**Table of mean nearest-neighbour distance and surface energy for films that contain titanium**

For 9 films that contain titanium I calculated the mean nearest-neighbour distance and surface energy with PET-OMAD-S, using UPET, and collected the results below.

| crystal | crystal structure | film | mean nearest-neighbour distance (Å) | surface energy (J/m²) |
|---|---|---|---|---|
| Ti2CuAu(110) | P4mm | 6.8 Å | 2.58 | 1.77 |
| Zr3Ti2C5(010) | C2/m | 6.9 Å | 2.20 | 1.80 |
| ZrTiC2(11-20) | R-3m | 9.6 Å | 2.11 | 3.44 |
| Ti3CN2(10-10) | P-3m1 | 10.4 Å | 2.01 | 3.51 |
| Ti2AlGa(110) | Pmmm | 6.9 Å | 2.71 | 1.73 |
| TiNb4AlC2(11-20) | P-6m2 | 7.7 Å | 2.27 | 2.65 |
| Zr2HfTiN2(010) | Amm2 | 11.4 Å | 2.15 | 2.12 |
| TiSi(100) | Pnma | 6.4 Å | 2.44 | 2.51 |
| ScTiCN(11-20) | R3m | 7.8 Å | 2.06 | 3.03 |

Ti2AlGa(110) has the largest mean nearest-neighbour distance in the table at 2.71 Å, and Ti3CN2(10-10) the smallest at 2.01 Å. On the whole, surface energy goes down as mean nearest-neighbour distance goes up: where the mean nearest-neighbour distance is larger, the surface energy tends to be lower.

Compare TiNb4AlC2(11-20) and Zr2HfTiN2(010): TiNb4AlC2(11-20) has a mean nearest-neighbour distance of 2.27 Å and Zr2HfTiN2(010) one of 2.15 Å, so TiNb4AlC2(11-20) has the larger mean nearest-neighbour distance. Its surface energy is higher, though: 2.65 J/m² for TiNb4AlC2(11-20), 2.12 J/m² for Zr2HfTiN2(010). The same thing happens with TiSi(100) and Zr3Ti2C5(010). With 2.44 Å, TiSi(100) has the larger mean nearest-neighbour distance (against 2.20 Å for Zr3Ti2C5(010)), but its surface energy is higher: 2.51 J/m² against 1.80 J/m².